We begin with a table of 10 crystals of two elements, giving the longitudinal speed of sound, transverse speed of sound and formation energy of each as calculated with optB88-vdW in the program VASP 6.6.1.

```
crystal             longitudinal speed of sound (km/s)  transverse speed of sound (km/s)  formation energy (eV/atom)
IrW (Pmma)                                       5.310                             2.986                       -0.31
AgAu3 (Cu3Au type)                               3.155                             1.173                       -0.05
NbGe2 (I4/mmm)                                   5.948                             3.705                       -0.22
YSn3 (Cu3Au type)                                3.367                             1.506                       -0.45
GeTe (NiAs type)                                 3.817                             2.213                       -0.07
Fe3As (Pm-3n)                                    5.454                             2.807                        0.00
Fe3As (Cu3Au type)                               4.741                             2.283                        0.05
Ta3In (P4/mmm)                                   4.172                             2.227                        0.07
YAl3 (Cu3Au type)                                6.327                             3.904                       -0.47
GeTe (R3m)                                       3.349                             1.994                       -0.14
```

Of all the crystals listed, YAl3 has the highest transverse speed of sound (3.904 km/s) and AgAu3 the lowest (1.173 km/s). The transverse speed of sound and the longitudinal speed of sound broadly rise together: the crystals with a higher transverse speed of sound are, for the most part, those with a higher longitudinal speed of sound. Compare IrW with Fe3As (Pm-3n): IrW has the higher transverse speed of sound, 2.986 km/s as against 2.807 km/s, and yet its longitudinal speed of sound (5.310 km/s) is lower than that of Fe3As (Pm-3n) (5.454 km/s).